**Crystals of the WC type compared by lattice parameter c and volume per atom**

For 7 crystals of the WC type, lattice parameter c and volume per atom were calculated with revTPSS, using VASP. The results are collected below.

| crystal | c (Å) | volume per atom (Å³) |
|---|---|---|
| CdPb | 5.312 | 26.21 |
| HgPb | 5.274 | 26.67 |
| ZnPb | 4.433 | 22.78 |
| LiIr | 4.367 | 13.18 |
| FePd | 4.293 | 13.31 |
| TaN | 2.892 | 10.79 |
| NbN | 2.879 | 10.83 |

No crystal in the table exceeds the volume per atom of HgPb, 26.67 Å³, and none falls below that of TaN, 10.79 Å³. Lattice parameter c and volume per atom mostly change together, with larger lattice parameters c going along with larger volumes per atom.

Compare CdPb and HgPb. With 5.312 Å, the lattice parameter c of CdPb is larger than the 5.274 Å of HgPb, yet its volume per atom, 26.21 Å³, is smaller than 26.67 Å³. Down the group, the volume per atom increases steadily: ZnPb 22.78 Å³, CdPb 26.21 Å³, HgPb 26.67 Å³.